# Results for crystals of space group I4/mmm: basal-plane Drude plasma energy and lattice parameter a

We calculated the basal-plane Drude plasma energy and lattice parameter a of 16 crystals of space group I4/mmm with PBE, using GPAW. The results are collected in the table.

| crystal | basal-plane Drude plasma energy (eV) | a (Å) |
|---|---|---|
| LaFe2Ge2 | 2.405 | 4.1432 |
| LaFe2Si2 | 2.613 | 4.0614 |
| Sc2BC2 | 2.913 | 3.3302 |
| LaFe2P2 | 3.479 | 3.8278 |
| Hf2Zn | 4.581 | 3.2470 |
| YAu2 | 4.631 | 3.7522 |
| TiGa3 | 4.699 | 3.8077 |
| NbPd3 | 4.740 | 3.9303 |
| ZrGa3 | 5.151 | 3.9187 |
| SrGa4 | 5.152 | 4.4968 |
| CaGa4 | 5.427 | 4.4003 |
| Pd2Si | 5.919 | 3.9865 |
| NaGa4 | 6.259 | 4.2826 |
| W2Mo | 7.593 | 3.1758 |
| Re2W | 8.929 | 3.1383 |
| Al3Cu | 10.553 | 3.9314 |

The basal-plane Drude plasma energy ranged from 2.405 eV for LaFe2Ge2 to 10.553 eV for Al3Cu. No clear trend linked the basal-plane Drude plasma energy to the lattice parameter a in this set of crystals. Taking only the 3 crystals that contain iron gave a mean basal-plane Drude plasma energy of 2.832 eV. The other crystals averaged 5.888 eV.